We calculated the Fermi velocity, density of states near the Fermi level and mean nearest-neighbour distance of 14 crystals of three elements with PBEsol, using VASP. The results are collected in the table.

```
crystal,structure,mean Fermi velocity (×10⁵ m/s),DOS within 0.2 eV of the Fermi level (states/eV per atom),mean nearest-neighbour distance (Å)
AlCoNi,half-Heusler,1.7,1.7,2.35
LiZnCu2,Heusler,11.0,0.3,2.50
RbSmS2,R-3m,0.6,2.0,2.92
Ni2ReSn,Heusler,2.2,1.1,2.61
TaAl2Pt,I4/mmm,3.6,0.6,2.79
AlRuN2,R-3m,2.9,0.6,2.04
PtRhRu2,I4/mmm,4.9,1.2,2.67
Al2CoAg,Heusler,5.3,0.6,2.60
Fe2SeS,P-6m2,2.5,1.0,2.31
AlSbP2,P-4m2,5.2,0.4,2.45
NaAuO2,P-3m1,2.1,0.6,2.30
Ga2SbBr,R-3m,6.0,0.5,2.86
CaLiTl2,F-43m,6.0,0.6,3.18
TaHgS2,R-3m,5.5,0.4,2.67
```

If one sorts the crystals by density of states near the Fermi level, the Fermi velocity mostly moves the other way: a higher density of states near the Fermi level tends to come with a lower Fermi velocity. The tendency does not hold for PtRhRu2 and NaAuO2. With 1.2 states/eV per atom against 0.6 states/eV per atom, PtRhRu2 has the higher density of states near the Fermi level, but with 4.9 ×10⁵ m/s against 2.1 ×10⁵ m/s, its Fermi velocity is higher. No crystal in the table exceeds the density of states near the Fermi level of RbSmS2, which is 2.0 states/eV per atom, and none falls below that of LiZnCu2, which is 0.3 states/eV per atom.